### Computed Poisson's ratio, elastic constant C33 and Debye temperature of selected crystals of three elements

Calculated values of Poisson's ratio, elastic constant C33 and Debye temperature for 14 crystals of three elements follow. Method: PET-OMat-S. Program: UPET.

| crystal | structure | Poisson's ratio | C33 (GPa) | elastic Debye temperature (K) |
|---|---|---|---|---|
| ScAlAs2 | P3m1 | 0.396 | 96 | 216.9 |
| HfZnPd6 | P4/mmm | 0.344 | 183 | 287.8 |
| Hg3TeSe2 | P3m1 | 0.338 | 65 | 140.6 |
| Al4CoNi | R-3m | 0.331 | 167 | 432.2 |
| YNbPd | I4mm | 0.327 | 132 | 267.3 |
| Li6CoSb2 | P-62m | 0.308 | 79 | 255.3 |
| ZnCdTe2 | P3m1 | 0.307 | 76 | 180.8 |
| Zn3TeS2 | P3m1 | 0.292 | 110 | 280.7 |
| GaIn2Sb3 | I-4m2 | 0.277 | 54 | 194.2 |
| Ta2Co9W | R3m | 0.277 | 431 | 452.0 |
| Al5In2N7 | I-4m2 | 0.265 | 228 | 653.3 |
| Mn4FeCo3 | P4/mmm | 0.261 | 259 | 502.3 |
| Ga6InN7 | R-3m | 0.240 | 430 | 614.2 |
| LuSc4N5 | I4/m | 0.189 | 371 | 717.7 |

Where the elastic constant C33 is higher, the Debye temperature is usually higher too. One case against the trend: for Ta2Co9W the elastic constant C33 is 431 GPa and the Debye temperature is 452.0 K, for Al5In2N7 the elastic constant C33 is 228 GPa and the Debye temperature is 653.3 K. The higher elastic constant C33 here comes with the lower Debye temperature. Averaged over the 3 crystals that contain nitrogen, the elastic constant C33 is 343 GPa. Averaged over the others, it is 150 GPa.